### Change in volume per atom, distance to the site's neighbours and substitution energy of niobium-doped crystals

This table gives calculated values of the change in volume per atom, distance to the site's neighbours and substitution energy for 12 niobium-doped crystals. The calculations used MACE-MPA-0 as implemented in MACE.

```
crystal    crystal structure                      defect  change in volume (%)  mean distance to neighbours (Å)  substitution energy (eV)
TaAl3                 I4/mmm  Nb-doped, cell of 36 atoms                 0.067                           2.7937                    −0.455
FeNi3             Cu3Au type  Nb-doped, cell of 32 atoms                 1.863                           2.5666                    −0.240
Al5Mo                   R-3c  Nb-doped, cell of 48 atoms                 0.480                           2.8007                    −0.200
Ta                       bcc  Nb-doped, cell of 32 atoms                 0.037                           2.8662                    −0.018
Ti2Cu                 I4/mmm  Nb-doped, cell of 27 atoms                 0.343                           2.8351                     0.357
TaV4Mo                 F-43m  Nb-doped, cell of 24 atoms                 1.430                           2.5585                     1.013
Zr7HfN8                 C2/m  Nb-doped, cell of 32 atoms                −0.591                           2.3106                     1.476
Zr3HfO8                P-4m2  Nb-doped, cell of 48 atoms                −0.511                           1.9311                     2.053
HfTiPb2O6               Amm2  Nb-doped, cell of 40 atoms                −0.722                           2.0406                     2.665
ZrO2                  Pca2_1  Nb-doped, cell of 24 atoms                −1.610                           2.1256                     2.715
HfO2                P4_2/nmc  Nb-doped, cell of 24 atoms                −0.448                           1.9513                     2.830
ZrSeF2                P4/mmm  Nb-doped, cell of 32 atoms                −1.252                           2.1027                     3.128
```

There is a tendency for the change in volume per atom to be smaller where the substitution energy is higher. The trend does not hold everywhere. Compared with Nb-doped TaAl3, Nb-doped TaV4Mo has a higher substitution energy (1.013 eV against −0.455 eV), but its change in volume per atom is larger (1.430 % against 0.067 %). Nb-doped HfO2 and Nb-doped Zr7HfN8 also go against the trend. Nb-doped HfO2 has the higher substitution energy of the two, 2.830 eV against 1.476 eV, and still its change in volume per atom is larger, with −0.448 % for Nb-doped HfO2 and −0.591 % for Nb-doped Zr7HfN8. On average, the change in volume per atom is −0.991 % for the 4 crystals that contain zirconium and 0.381 % for the rest. The defects are neutral, and their energies are for atoms exchanged with the pure elements.